Computed distance to the site's neighbours and change in volume per atom, point defects in crystals that contain aluminium

Here we list 11 point defects in crystals that contain aluminium together with their distance to the site's neighbours and change in volume per atom. The values are results of r2SCAN calculations that we run in GPAW.

| crystal | crystal structure | defect | mean distance to neighbours (Å) | change in volume (%) |
|---|---|---|---|---|
| AlCuSeS | R3m | 25% Pt | 2.35 | 1.749 |
| Al | fcc | 3.7% Cd | 2.87 | 1.584 |
| AlIn7N8 | P-42m | 14.3% Hg | 2.30 | 1.442 |
| AlCu3 | Fm-3m | Pt-doped, cell of 32 atoms | 2.57 | 1.073 |
| AlAs | wurtzite | Ge-doped, cell of 36 atoms | 2.53 | 0.519 |
| Al2CuIr | Pmmm | 25% Si, −3% biaxial strain in the (100) plane | 2.73 | 0.265 |
| AlNi | CsCl type | 12.5% Ga | 2.49 | 0.259 |
| V2AlC | P6_3/mmc | Zn-doped, cell of 32 atoms | 2.81 | 0.041 |
| Al3As2P | P3m1 | Fe-doped, cell of 24 atoms | 2.41 | -0.155 |
| AlInAs2 | Cm | Ti-doped, cell of 24 atoms | 2.52 | -0.830 |
| LiAl | Fd-3m | 6.25% Zn | 2.67 | -1.219 |

At the top of the range for distance to the site's neighbours stands Al with 3.7% Cd with 2.87 Å. At the bottom stands AlIn7N8 with 14.3% Hg with 2.30 Å. We find no clear link between distance to the site's neighbours and change in volume per atom in these data. A nearly equal distance to the site's neighbours (2.53 Å for Ge-doped AlAs, 2.52 Å for Ti-doped AlInAs2) does not bring a similar change in volume per atom here, since the values are 0.519 % and -0.830 %.